We calculated the density of states near the Fermi level and defect formation energy for 15 gold vacancies and collected the results in the table below. The method was r2SCAN, and the program was VASP 6.6.1.

```
crystal      crystal structure                                                 defect  DOS within 0.4 eV of the Fermi level (states/eV per atom)  defect formation energy (eV)
Ti3Au                    Pm-3n                           Au vacancy, cell of 31 atoms                                                       1.08                           4.5
Zr3Au                    Pm-3n                           Au vacancy, cell of 31 atoms                                                       1.00                           2.9
ScAu3                 P6_3/mmc                           Au vacancy, cell of 23 atoms                                                       0.49                           1.0
SrGa2Au2                P4/nmm             Au vacancy (4-fold site), cell of 29 atoms                                                       0.44                           1.1
ThAl2Au2                P4/nmm             Au vacancy (4-fold site), cell of 29 atoms                                                       0.44                           2.0
AuSn4                     C2/c                           Au vacancy, cell of 29 atoms                                                       0.41                           0.9
BaAu5                   P6/mmm             Au vacancy (6-fold site), cell of 35 atoms                                                       0.38                           0.6
CuAu5Sn6                   R-3             Au vacancy (site 3 of 3), cell of 23 atoms                                                       0.35                           0.6
CaAl8Au4Si                P4mm             Au vacancy (site 1 of 4), cell of 27 atoms                                                       0.29                           3.1
MgAu                 CsCl type                           Au vacancy, cell of 31 atoms                                                       0.27                          -0.2
AgAu7                    Fm-3m  Au vacancy (next to 2 Ag and 10 Au), cell of 31 atoms                                                       0.26                           0.5
NaAu2              cubic Laves                           Au vacancy, cell of 23 atoms                                                       0.25                           0.4
K2AuBr4                 P4/mmm                           Au vacancy, cell of 27 atoms                                                       0.23                           0.4
AuO                       C2/c             Au vacancy (next to 2 O), cell of 31 atoms                                                       0.17                           0.4
Ba3Zn2Au2P4              P-3m1                           Au vacancy, cell of 32 atoms                                                       0.10                           0.8
```

The density of states near the Fermi level was highest for the Au vacancy in Ti3Au at 1.08 states/eV per atom and lowest for the Au vacancy in Ba3Zn2Au2P4 at 0.10 states/eV per atom. As a rule, a higher density of states near the Fermi level went along with a higher defect formation energy in this table. The rule was a tendency, and it had exceptions. Not all crystals followed this. Compared with the Au vacancy in Ba3Zn2Au2P4, the Au vacancy in MgAu had a higher density of states near the Fermi level, 0.27 states/eV per atom against 0.10 states/eV per atom, and still a lower defect formation energy, -0.2 eV against 0.8 eV.

All defects were treated as neutral, and their energies were given for atoms exchanged with the pure elements.